**Crystals of space group C2 and their calculated lattice parameter c, transverse speed of sound and volume per atom**

For 9 crystals of space group C2, the lattice parameter c, transverse speed of sound and volume per atom were calculated with PBE, using GPAW. The results are given in the table below.

```
crystal      c (Å)  transverse speed of sound (km/s)  volume per atom (Å³)
Ta3NbP4      4.726                              3.52                 15.93
TaNb3P4      4.728                              3.88                 15.96
Si2CO6       5.149                              4.74                 10.72
Si2SeS3      5.796                              2.57                 24.23
Si2Se3S      5.842                              2.12                 26.33
Ge2Se3S      5.929                              1.66                 28.41
Si2TeS3      6.137                              2.31                 26.50
In2CdTe2Se2  6.194                              1.57                 33.58
Si2Te3S      6.200                              1.66                 32.35
```

The transverse speed of sound ranges from 1.57 km/s for In2CdTe2Se2 to 4.74 km/s for Si2CO6. As a general tendency, the volume per atom is smaller where the transverse speed of sound is higher. The tendency does not hold for every pair. For TaNb3P4, the transverse speed of sound is higher than for Ta3NbP4 (3.88 km/s and 3.52 km/s), but the volume per atom is larger (15.96 Å³ and 15.93 Å³). The mean transverse speed of sound is 2.06 km/s for the 5 crystals that contain sulfur and 3.43 km/s for the others.